Below are the effective hole mass and effective electron mass of 10 crystals that contain cadmium. They were calculated, not measured. The method was GLLB-SC, and the program was GPAW. The calculations used structures relaxed earlier with PBE. The column of mean atomic mass was not calculated. It is derived from each formula.

\begin{tabular}{lrrrr}
\hline
crystal & structure & mean atomic mass (u) & hole mass (mₑ) & electron mass (mₑ) \\
\hline
ZnCdHgTe3 & P3m1 & 126.9 & 0.1 & 0.03 \\
CdTe & wurtzite & 120.0 & 0.2 & 0.08 \\
Cd6Te3Se2S & Cm & 103.9 & 0.2 & 0.09 \\
Mg3Cd5Te8 & Amm2 & 103.5 & 0.3 & 0.14 \\
Zn3CdSe4 & Pmm2 & 78.1 & 0.3 & 0.11 \\
Zn5CdSe3S3 & P3m1 & 64.4 & 0.4 & 0.15 \\
BeCd2SeS2 & P3m1 & 62.8 & 0.5 & 0.19 \\
Zn5CdS6 & P3m1 & 52.6 & 0.6 & 0.20 \\
ZnBeCdS3 & P3m1 & 47.2 & 0.6 & 0.23 \\
Sr3CdF8 & Pm-3m & 43.9 & 3.8 & 0.87 \\
\hline
\end{tabular}

Sorted by effective hole mass, the table starts with ZnCdHgTe3 at 0.1 mₑ. It ends with Sr3CdF8 at 3.8 mₑ. Crystals with a larger effective electron mass mostly have a larger effective hole mass as well.